Results for films that contain tellurium: ionisation energy, minimum direct gap and electron affinity

For 17 films that contain tellurium, the ionisation energy, minimum direct gap and electron affinity were calculated with PBEsol, using VASP. The values are collected below. These values rest on structures relaxed earlier with PBE.

```
crystal	crystal structure	film	ionisation energy (eV)	minimum direct gap (eV)	electron affinity (eV)
Cs2TeCl6(111)	Fm-3m	6.2 Å	6.13	3.0	3.3
TeO2(010)	P2_12_12_1	10.2 Å	5.84	2.9	3.0
MgCdTe2(11-20)	P3m1	9.3 Å	5.70	1.9	3.8
ZnBe3TeSe2S(010)	Cm	3.8 Å	5.57	2.0	3.8
ZnTe(11-20)	wurtzite	6.5 Å	5.52	2.1	3.5
Cd3TeSeS(100)	Imm2	8.9 Å	5.47	1.1	4.4
Zn4CdTe5(100)	I-4m2	6.6 Å	5.23	1.5	3.7
ZnCdHgTe3(010)	Cm	9.2 Å	5.21	1.1	4.1
Na2Au2TeSe(010)	Amm2	9.3 Å	5.20	2.1	3.2
Ge2TeS(010)	Cm	4.0 Å	5.02	1.2	4.0
Ge3TeSeS(010)	Cm	10.0 Å	5.02	0.7	4.3
B2Te5(100)	I4/m	8.0 Å	4.97	0.9	4.1
GeSn2Te2Se(11-20)	P3m1	4.3 Å	4.82	1.0	3.9
P2Te3(010)	Pnma	5.8 Å	4.81	0.5	4.5
CdSnTeSe(11-20)	R3m	8.7 Å	4.78	1.2	4.1
CaTiTeO2(11-20)	P3m1	3.7 Å	4.77	1.7	3.2
Sn3Te2(010)	P2_1/m	4.0 Å	4.68	0.3	4.4
```

Crystals with a larger electron affinity mostly have a smaller minimum direct gap, though not in every case. One case against the tendency: CdSnTeSe(11-20) has an electron affinity of 4.1 eV and GeSn2Te2Se(11-20) one of 3.9 eV, but the minimum direct gap of CdSnTeSe(11-20) (1.2 eV) is larger than that of GeSn2Te2Se(11-20) (1.0 eV). Taking only the 3 crystals that contain tin, the mean minimum direct gap comes to 0.8 eV, against 1.6 eV for the remaining ones.